Given: the minimum optical phonon frequency, band gap and volume per atom of 9 crystals of space group P3m1 that contain tellurium, as calculated with PBE in SIESTA.

| crystal | min. optical phonon at Γ (cm⁻¹) | band gap (eV) | volume per atom (Å³) |
|---|---|---|---|
| Pb2TeSe | 28 | 1.1 | 41.119 |
| HgZnTe2 | 19 | 0.0 | 34.259 |
| ZnPbTeSe | 14 | 0.6 | 33.168 |
| ZnSnTeSe | 20 | 0.5 | 32.676 |
| ZnHgTeSe | 30 | 0.0 | 29.525 |
| AlCuTe2 | 31 | 0.0 | 28.583 |
| Zn2TeSe | 46 | 0.7 | 26.408 |
| Zn4TeSeS2 | 36 | 0.4 | 23.140 |
| NiPdTeSe | 78 | 0.0 | 19.349 |

Pb2TeSe has the largest volume per atom in the table, 41.119 Å³. NiPdTeSe has the smallest volume per atom, 19.349 Å³. Crystals with a larger volume per atom mostly have a lower minimum optical phonon frequency. The tendency does not hold for Pb2TeSe against ZnPbTeSe. With a volume per atom of 41.119 Å³ against 33.168 Å³, Pb2TeSe still has a minimum optical phonon frequency of 28 cm⁻¹, which is higher than the 14 cm⁻¹ of ZnPbTeSe.

As a rule, PBE band gaps are smaller than measured band gaps.